## Distance to the site's neighbours and change in volume per atom of point defects in crystals that contain germanium

The table below lists the distance to the site's neighbours and change in volume per atom of 14 point defects in crystals that contain germanium, all calculated with PET-OMat-S in UPET 0.3.1.

```
crystal,crystal structure,defect,mean distance to neighbours (Å),change in volume (%)
ZnGeAs2,I-42d,"B-doped, cell of 32 atoms",2.149,-3.54
Si4GeC,P3m1,"In-doped, −2% biaxial strain in the (0001) plane, cell of 24 atoms",2.522,2.16
Ir4Si3Ge,Pmc2_1,8.33% As,2.634,0.75
Si4Ge5Sn3,P3m1,11.1% Al,2.469,-1.38
CdGeAs2,I-42d,"Te-doped, cell of 32 atoms",2.823,2.03
SiGe3O8,C2/m,"Sb-doped, cell of 48 atoms",1.982,2.84
SiGe2,P3m1,25% Ga,2.470,2.00
NiPdSiGe,P2_1,"Pt-doped, cell of 32 atoms",2.665,1.50
CdCu2GeS4,Pmn2_1,"P-doped, cell of 32 atoms",2.314,0.23
Ru4Si3Ge,R3,"Mn-doped, cell of 32 atoms",2.711,-0.39
Si3Ge2Sn,P3m1,"Sb-doped, cell of 24 atoms",2.625,0.26
In2SiGeO7,Cm,"Hg-doped, cell of 44 atoms",2.415,1.28
ZrHfGe2S2,P4mm,"P-doped, cell of 24 atoms",2.691,0.17
Ti4Si3Ge,P2/m,12.5% Ta,2.838,1.07
```

I don't see any clear relation between distance to the site's neighbours and change in volume per atom in this table. A similar distance to the site's neighbours doesn't mean a similar change in volume per atom. Si4Ge5Sn3 with 11.1% Al has 2.469 Å and SiGe2 with 25% Ga has 2.470 Å, but their change in volume per atom comes out at −1.38 % and 2.00 %.